For 11 crystals of space group Pm-3n, the elastic constant C11, bulk modulus, transverse speed of sound and lattice parameter a were calculated with SevenNet-0, using SevenNet. The results are given in the following table.

```
crystal  C11 (GPa)  bulk modulus (GPa)  transverse speed of sound (km/s)   a (Å)
Zr3Tl       145.97                91.9                              1.28  5.6904
MgZr3       116.79                75.8                              1.70  5.6622
Nb3Bi       196.28               122.0                              1.68  5.3977
Nb3Sb       297.32               184.1                              2.83  5.3124
Nb3Hg       259.98               178.3                              2.02  5.3107
Ta3Sb       327.35               218.9                              2.30  5.3024
Ta3Au       285.49               202.0                              1.55  5.2485
Nb3Ni       257.62               181.4                              2.20  5.1062
Nb3Co       287.36               202.2                              2.40  5.0773
ReMo3       466.97               311.7                              2.49  5.0218
V3Ni        212.05               158.6                              2.47  4.6794
```

- Among these crystals the transverse speed of sound is highest for Nb3Sb (2.83 km/s) and lowest for Zr3Tl (1.28 km/s).
- In general, the transverse speed of sound is higher where the elastic constant C11 is higher.
- Against the tendency, Ta3Au shows a higher elastic constant C11 than V3Ni (285.49 GPa against 212.05 GPa) together with a lower transverse speed of sound (1.55 km/s against 2.47 km/s).
- A nearly equal elastic constant C11 (285.49 GPa for Ta3Au, 287.36 GPa for Nb3Co) does not bring an equal transverse speed of sound here: the values are 1.55 km/s and 2.40 km/s.